**Formation energy and mean nearest-neighbour distance calculated for crystals of space group R3m**

The following table contains calculated values of formation energy and mean nearest-neighbour distance for 15 crystals of space group R3m. The calculations were carried out in GPAW with PBE.

| crystal | formation energy (eV/atom) | mean nearest-neighbour distance (Å) |
|---|---|---|
| SrCaTeS | -1.88 | 3.04 |
| TiVCN | -1.02 | 2.09 |
| KNbS3 | -1.00 | 2.51 |
| TiTaAlC | -0.62 | 2.33 |
| Al3In2P5 | -0.46 | 2.42 |
| HgCdTe2 | -0.33 | 2.86 |
| Zr2Fe2AsI | -0.32 | 2.53 |
| Li2Cd4AuPt | -0.32 | 2.78 |
| MnHgSe2 | -0.29 | 2.58 |
| MgSnAs2 | -0.26 | 2.61 |
| GaInBiAs | -0.13 | 2.62 |
| ZnGeAsP | -0.08 | 2.41 |
| LiSiGe | -0.06 | 2.53 |
| GeSb7 | 0.05 | 2.85 |
| SiGePbC | 0.57 | 2.13 |

From these values, no clear connection between mean nearest-neighbour distance and formation energy can be drawn. Of all crystals in the table, SiGePbC has the highest formation energy, 0.57 eV/atom, while SrCaTeS has the lowest formation energy, -1.88 eV/atom. The table can be split into the 4 crystals that contain germanium and the rest. The mean formation energy is 0.12 eV/atom for the first group and -0.60 eV/atom for the second.